Here we compare densities of states near the Fermi level for 12 crystals of space group P4/mmm that contain platinum. The values come from calculations with PBEsol, run in Quantum ESPRESSO. Each crystal structure was first relaxed with PBE, then used in these calculations. One column is different. The mean atomic mass comes from the formula, not from the calculations.

| crystal | DOS within 0.2 eV of the Fermi level (states/eV per atom) | mean atomic mass (u) |
|---|---|---|
| TaNbPt6 | 1.29 | 180.5 |
| CoPt | 1.16 | 127.0 |
| NiAgPt2 | 1.05 | 139.2 |
| Ti4Co5Pt | 0.96 | 68.1 |
| CuPt | 0.94 | 129.3 |
| MnFePt6 | 0.82 | 160.2 |
| PtW | 0.79 | 189.5 |
| FePt | 0.68 | 125.5 |
| Co3Pt2W5 | 0.66 | 148.6 |
| HgPt | 0.28 | 197.8 |
| CoPtSi4 | 0.22 | 61.1 |
| InPt5P | 0.19 | 160.2 |

Compare density of states near the Fermi level with mean atomic mass. No clear pattern emerges in this table.